**Bulk modulus, transverse speed of sound and mean nearest-neighbour distance of crystals that contain vanadium from calculation**

For this numerical experiment the bulk modulus, transverse speed of sound and mean nearest-neighbour distance of 9 crystals that contain vanadium were calculated with PET-OMat-S, using UPET 0.3.1, and the results are collected in the following table.

| crystal | bulk modulus (GPa) | transverse speed of sound (km/s) | mean nearest-neighbour distance (Å) |
|---|---|---|---|
| Nb4V2C3 (P-3m1) | 208.2 | 3.0 | 2.138 |
| VAg8 (I4/mmm) | 84.9 | 1.5 | 2.899 |
| TaVSi4 (P6_222) | 177.8 | 4.3 | 2.547 |
| VAu4O4 (I-42m) | 92.9 | 1.4 | 1.993 |
| Ta4V6SiSn (P-3m1) | 181.4 | 2.6 | 2.612 |
| Ti2VCN2 (I4mm) | 269.8 | 5.6 | 2.079 |
| ScVPb2O6 (P4/mmm) | 142.6 | 2.6 | 2.108 |
| ScVHg (I4mm) | 90.9 | 2.0 | 2.896 |
| VNiPd (Imm2) | 189.9 | 2.7 | 2.571 |

As a rule, though not without exceptions, the crystals with a higher transverse speed of sound are also those with a higher bulk modulus. One pair that departs from this trend is TaVSi4 and VNiPd. Although the transverse speed of sound of TaVSi4 is higher (4.3 km/s compared with 2.7 km/s), its bulk modulus of 177.8 GPa is lower than the 189.9 GPa found for VNiPd. At the upper end of the bulk modulus values stands Ti2VCN2 with 269.8 GPa, and at the lower end stands VAg8 with 84.9 GPa.